# Values of minimum direct gap, surface energy, ionisation energy and electron affinity in a set of films with (010) faces

Below are r2SCAN values of minimum direct gap, surface energy, ionisation energy and electron affinity for 7 films with (010) faces, all calculated with GPAW 26.7.0.

| crystal | crystal structure | film | minimum direct gap (eV) | surface energy (J/m²) | ionisation energy (eV) | electron affinity (eV) |
|---|---|---|---|---|---|---|
| HfO2(010) | Pca2_1 | 10.0 Å | 4.160 | 2.2 | 7.38 | 3.282 |
| PbCl2(010) | Pnma | 9.0 Å | 3.985 | 0.2 | 7.38 | 3.393 |
| Y2O3(010) | Pccn | 18.2 Å | 2.460 | 0.7 | 3.97 | 1.534 |
| GaAlAs2(010) | Cm | 4.0 Å | 2.309 | 0.6 | 5.88 | 3.650 |
| InAlN2(010) | Pna2_1 | 10.0 Å | 1.639 | 2.0 | 5.66 | 4.022 |
| AlIn2As3(010) | Imm2 | 18.9 Å | 1.144 | 0.6 | 5.19 | 4.046 |
| Pb4Te2SeS(010) | C2/m | 11.0 Å | 0.594 | 0.4 | 4.62 | 4.167 |

Of all entries, HfO2(010) has the largest minimum direct gap, at 4.160 eV, and Pb4Te2SeS(010) the smallest minimum direct gap, at 0.594 eV. Crystals with a larger minimum direct gap tend to have a smaller electron affinity. Exceptions exist. One is HfO2(010), whose minimum direct gap of 4.160 eV is larger than the 2.460 eV of Y2O3(010), while its electron affinity of 3.282 eV is larger than the 1.534 eV of Y2O3(010).